Computed bulk modulus, density and mean nearest-neighbour distance across crystals of three elements

Here we compare bulk modulus, density and mean nearest-neighbour distance for 16 crystals of three elements. The values come from calculations with PET-MAD-S 1.6, run in UPET. Mean atomic mass needs no calculation. The formula alone gives it.

| crystal | mean atomic mass (u) | bulk modulus (GPa) | density (g/cm³) | mean nearest-neighbour distance (Å) |
|---|---|---|---|---|
| Na4BrF3 (Pm-3m) | 28.61 | 34.8 | 2.83 | 2.560 |
| Mg5Cd3S8 (Cmm2) | 44.70 | 59.2 | 3.14 | 2.468 |
| Si7SnC8 (P3m1) | 25.71 | 197.1 | 3.86 | 1.897 |
| Sc2GeS (R-3m) | 48.65 | 80.3 | 4.15 | 2.684 |
| Ti2VC3 (I4/mmm) | 30.45 | 238.9 | 5.14 | 2.112 |
| MoSiC2 (P3m1) | 37.01 | 215.0 | 5.36 | 1.925 |
| TiZnI6 (R-3) | 109.33 | 24.6 | 5.37 | 2.773 |
| HfNbAl6 (C2/m) | 54.16 | 116.0 | 5.49 | 2.728 |
| ZrTi4N5 (I4/mmm) | 35.27 | 241.6 | 5.76 | 2.098 |
| Ga6SbN5 (Cm) | 50.84 | 130.1 | 6.20 | 1.975 |
| CdHg2Se3 (P3m1) | 125.08 | 47.0 | 7.05 | 2.670 |
| Ba3PtO4 (I4/mmm) | 83.88 | 91.5 | 7.68 | 2.310 |
| LaSnPb2 (P4/mmm) | 168.00 | 41.5 | 9.54 | 3.413 |
| Ag3Pd3Sn2 (R3m) | 110.04 | 113.0 | 10.56 | 2.789 |
| Hf3Ti2N5 (C2/m) | 70.12 | 228.8 | 10.71 | 2.177 |
| AlIrMo6 (Pm-3) | 99.36 | 198.4 | 10.84 | 2.496 |

- Compare the two ends. ZrTi4N5 shows the highest bulk modulus, 241.6 GPa. TiZnI6 shows the lowest bulk modulus, 24.6 GPa.
- Look at bulk modulus and mean nearest-neighbour distance side by side. A higher bulk modulus usually comes with a smaller mean nearest-neighbour distance.
- Ag3Pd3Sn2 goes against this. Its bulk modulus is higher than that of Na4BrF3, 113.0 GPa against 34.8 GPa. Yet its mean nearest-neighbour distance is larger: 2.789 Å against 2.560 Å.
- The 3 crystals that contain carbon have a mean bulk modulus of 217.0 GPa. The others average 108.2 GPa.